**Data on crystals of space group R3m: minimum direct gap and effective electron mass**

Calculated with LDA in CP2K, the minimum direct gap and effective electron mass of 10 crystals of space group R3m are set out below. The structures used had previously been relaxed with PBEsol. Mean atomic masses are taken from the formulae and do not come from the calculations.

| crystal | minimum direct gap (eV) | mean atomic mass (u) | electron mass (mₑ) |
|---|---|---|---|
| Al7GaP8 | 2.03 | 31.65 | 0.327 |
| Sc2Al3In2N7 | 1.48 | 35.61 | 0.508 |
| Al3In2N5 | 1.06 | 38.06 | 0.180 |
| InAlN2 | 0.93 | 42.45 | 0.141 |
| Al3In2P5 | 1.39 | 46.55 | 0.350 |
| Al3In2As5 | 0.58 | 68.52 | 0.049 |
| MgZn4O5 | 0.88 | 36.58 | 0.168 |
| Y5Ga2N7 | 1.18 | 48.72 | 0.180 |
| YScN2 | 2.13 | 40.47 | 0.878 |
| VGaC2 | 1.37 | 36.17 | 0.559 |

At 0.878 mₑ, the effective electron mass of YScN2 is the largest in the table. The effective electron mass of Al3In2As5, at 0.049 mₑ, is the smallest. On the whole, a larger minimum direct gap goes with a larger effective electron mass. Compare Al7GaP8 with VGaC2: the minimum direct gap is 2.03 eV for Al7GaP8 and 1.37 eV for VGaC2, so larger for Al7GaP8, whereas the effective electron mass of Al7GaP8, 0.327 mₑ, is smaller than that of VGaC2, 0.559 mₑ. The effective electron mass follows no single direction through the series Al3In2N5 0.180 mₑ, Al3In2P5 0.350 mₑ, Al3In2As5 0.049 mₑ.